The table below gives the minimum optical phonon frequency, density and maximum zone-centre phonon frequency without LO shift of 6 crystals of space group P6_3mc that contain sulfur. All values were obtained from r2SCAN calculations carried out in the unnamed code.

```
crystal   min. optical phonon at Γ (cm⁻¹)  density (g/cm³)  max. phonon at Γ, no LO shift (cm⁻¹)
La4CdS6O                            38.69             5.33                                 375.4
CuCSN                               26.52             2.98                                2207.0
CuS                                 25.40             4.60                                 327.6
ZnHgS2                              23.43             6.06                                 332.7
HgS                                 13.70             7.41                                 283.3
CaHgSO                              10.24             6.03                                 527.6
```

HgS shows the highest density (7.41 g/cm³) and CuCSN the lowest (2.98 g/cm³). In general, the density tends to be lower where the minimum optical phonon frequency is higher. La4CdS6O and CuCSN depart from this pattern: with 38.69 cm⁻¹ against 26.52 cm⁻¹, La4CdS6O has the higher minimum optical phonon frequency, yet its density of 5.33 g/cm³ is higher than the 2.98 g/cm³ found for CuCSN. The mean density is 6.50 g/cm³ for the 3 crystals that contain mercury and 4.30 g/cm³ for those that do not.